**Numerical results for magnesium-doped crystals: substitution energy, maximum gap near the Fermi level and change in volume per atom**

Listed below are 11 magnesium-doped crystals with their substitution energy, maximum gap near the Fermi level and change in volume per atom, calculated in VASP 6.6.1 at the PBEsol level.

| crystal | crystal structure | defect | substitution energy (eV) | max. gap near the Fermi level (eV) | change in volume (%) |
|---|---|---|---|---|---|
| YScAl2N4 | P2/m | Mg-doped, cell of 32 atoms | 2.9 | 0.817 | -0.54 |
| NaCaSiHO4 | P2_1 | Mg-doped, cell of 32 atoms | 1.9 | 4.072 | 0.53 |
| SrCO3 | R-3c | Mg-doped, cell of 40 atoms | 1.6 | 4.474 | -5.79 |
| AlGaB2N4 | Cm | Mg-doped, cell of 32 atoms | 1.4 | 3.681 | 0.43 |
| Al2AsP | R3m | Mg-doped, cell of 28 atoms | 0.9 | 1.322 | 1.13 |
| AlInAs2 | P-4m2 | Mg-doped, cell of 32 atoms | 0.1 | 0.751 | -0.40 |
| GaIn3P4 | Pmm2 | Mg-doped, +1.5% biaxial strain in the (001) plane, cell of 32 atoms | 0.1 | 0.789 | -0.40 |
| Ga2InN3 | Cmc2_1 | Mg-doped, cell of 24 atoms | -0.3 | 1.136 | -1.61 |
| CdGeP2 | I-42d | Mg-doped, cell of 32 atoms | -0.8 | 0.943 | -0.17 |
| Cu2O | Pn-3m | Mg-doped, cell of 24 atoms | -1.5 | 0.534 | 2.13 |
| Ag2O | P4_2/nnm | Mg-doped, −0.8% biaxial strain in the (001) plane, cell of 24 atoms | -2.9 | 0.217 | -5.86 |

The substitution energy is highest for Mg-doped YScAl2N4, at 2.9 eV, and lowest for Mg-doped Ag2O, at -2.9 eV. In most cases, a larger maximum gap near the Fermi level goes with a higher substitution energy. Compared with Mg-doped YScAl2N4, Mg-doped AlGaB2N4 has a larger maximum gap near the Fermi level (3.681 eV against 0.817 eV) but a substitution energy that is lower (1.4 eV against 2.9 eV). This pair runs against the tendency. The comparison of Mg-doped CdGeP2 with Mg-doped AlInAs2 gives a further exception. Although the maximum gap near the Fermi level of Mg-doped CdGeP2 is larger (0.943 eV against 0.751 eV), its substitution energy is lower than that of Mg-doped AlInAs2 (-0.8 eV against 0.1 eV). Splitting the table gives 4 crystals that contain aluminium, with a mean substitution energy of 1.3 eV. The other crystals average -0.3 eV.